Table of minimum optical phonon frequency and mean nearest-neighbour distance for crystals of three elements

Values of minimum optical phonon frequency and mean nearest-neighbour distance for 10 crystals of three elements are given below. They were computed with Quantum ESPRESSO using PBE.

```
crystal                    min. optical phonon at Γ (cm⁻¹)  mean nearest-neighbour distance (Å)
Ca3PbF8 (Pm-3m)                                      78.18                                2.424
Mg2SeS (P3m1)                                        73.22                                2.499
AlAsO4 (I-4)                                        133.90                                1.725
MgZn2O3 (Imm2)                                      114.60                                1.989
Hg5Te3Se2 (C2)                                       20.70                                2.769
LiInO2 (I4_1/amd)                                   118.80                                2.189
Pb2TeS (R-3m)                                        19.02                                3.089
CsHgF3 (cubic perovskite)                            54.81                                2.529
Y3GaN4 (P-43m)                                      144.31                                2.140
Al3Sb2As (Imm2)                                      66.53                                2.559
```

Minimum optical phonon frequency and mean nearest-neighbour distance tend to move in opposite directions across the table. The tendency does not hold for LiInO2 compared with MgZn2O3. Although LiInO2 has the higher minimum optical phonon frequency (118.80 cm⁻¹, against 114.60 cm⁻¹ for MgZn2O3), its mean nearest-neighbour distance of 2.189 Å is larger than the 1.989 Å of MgZn2O3. The largest mean nearest-neighbour distance in the table is that of Pb2TeS (3.089 Å), the smallest that of AlAsO4 (1.725 Å).